# Values of change in volume per atom, maximum gap near the Fermi level and distance to the site's neighbours obtained for point defects in crystals that contain aluminium

For 9 point defects in crystals that contain aluminium, the change in volume per atom, maximum gap near the Fermi level and distance to the site's neighbours were calculated with PBE using VASP, and the results are given in the following table.

```
crystal     crystal structure                      defect  change in volume (%)  max. gap near the Fermi level (eV)  mean distance to neighbours (Å)
ScAl2BiO6                  R3  Ge-doped, cell of 40 atoms                 −1.18                                1.83                            2.179
GaAlP2                 Pmc2_1  Zn-doped, cell of 32 atoms                 −0.20                                1.42                            2.376
AlIn3As2P2                R3m                    12.5% Ge                  0.18                                0.27                            2.545
Al7GaAs4P4               Pmm2                    12.5% Ge                  0.30                                1.02                            2.456
Al3Ga2InN6                 Cm                    11.1% Ge                  1.37                                1.78                            1.927
AlGaInN3                   Cm  Pb-doped, cell of 24 atoms                  2.04                                0.52                            2.236
Y3Sc2AlN6                P2/m   S-doped, cell of 24 atoms                  3.75                                0.22                            2.531
AlBAs2                    R3m  Ge-doped, cell of 28 atoms                  4.17                                0.20                            2.572
Ba2TaAlO6              P4/mmm  Pb-doped, cell of 40 atoms                  9.10                                0.43                            2.339
```

On the whole, where the maximum gap near the Fermi level was larger, the distance to the site's neighbours was smaller. This tendency did not hold for Zn-doped GaAlP2 and Pb-doped AlGaInN3. Although Zn-doped GaAlP2 had the larger maximum gap near the Fermi level (1.42 eV against 0.52 eV), its distance to the site's neighbours of 2.376 Å was larger than the 2.236 Å of Pb-doped AlGaInN3. The maximum gap near the Fermi level ranged from 0.20 eV for Ge-doped AlBAs2 to 1.83 eV for Ge-doped ScAl2BiO6. For the 4 crystals in the table that contain gallium, the maximum gap near the Fermi level averaged 1.19 eV. The remaining crystals averaged 0.59 eV.